Below are the density, volume per atom and formation energy of 11 crystals of space group R3m, all calculated with LDA using VASP.

| crystal | density (g/cm³) | volume per atom (Å³) | formation energy (eV/atom) |
|---|---|---|---|
| Ga4InN5 | 6.5 | 11.86 | −0.63 |
| Li4HgRh2Si | 7.4 | 13.04 | −0.45 |
| ReSeS | 9.3 | 17.73 | −0.30 |
| Ge2Sn5C3 | 6.9 | 18.72 | 0.45 |
| InBAs2 | 5.7 | 19.96 | 0.26 |
| Ga4InP5 | 4.4 | 20.64 | −0.35 |
| Ga4InAs5 | 5.5 | 23.16 | −0.28 |
| AlGa4In3As8 | 5.4 | 24.13 | −0.26 |
| AlIn3Sb3N | 5.9 | 26.37 | −0.01 |
| ZnCd3TeSe3 | 5.9 | 27.18 | −0.50 |
| Cd2TeSe | 5.9 | 30.16 | −0.43 |

Of the crystals in the table, Ge2Sn5C3 has the highest formation energy, at 0.45 eV/atom, and Ga4InN5 has the lowest formation energy, at −0.63 eV/atom. There is no clear trend linking the formation energy to the density in these results.